## Crystals with the Heusler structure: formation energy and lattice parameter a

The following table covers 10 crystals with the Heusler structure. The formation energy and lattice parameter a given there were calculated in GPAW with WC.

| crystal | formation energy (eV/atom) | a (Å) |
|---|---|---|
| LiSc2Rh | -0.541 | 6.50 |
| LiMg2Pd | -0.458 | 6.44 |
| LiSc2Co | -0.164 | 6.36 |
| GaPt2W | 0.003 | 6.27 |
| ZrAlCu2 | -0.389 | 6.18 |
| LiGa2Rh | -0.569 | 6.02 |
| BeGaPt2 | -0.555 | 5.97 |
| LiZn2Rh | -0.389 | 5.96 |
| VAlFe2 | -0.466 | 5.66 |
| MnAlCo2 | -0.353 | 5.65 |

The highest formation energy belongs to GaPt2W (0.003 eV/atom), and the lowest formation energy to LiGa2Rh (-0.569 eV/atom). I see no clear relation between the formation energy and the lattice parameter a in this table. Of the crystals in the table, 3 contain rhodium. Their mean formation energy is -0.500 eV/atom, while that of the others is -0.340 eV/atom.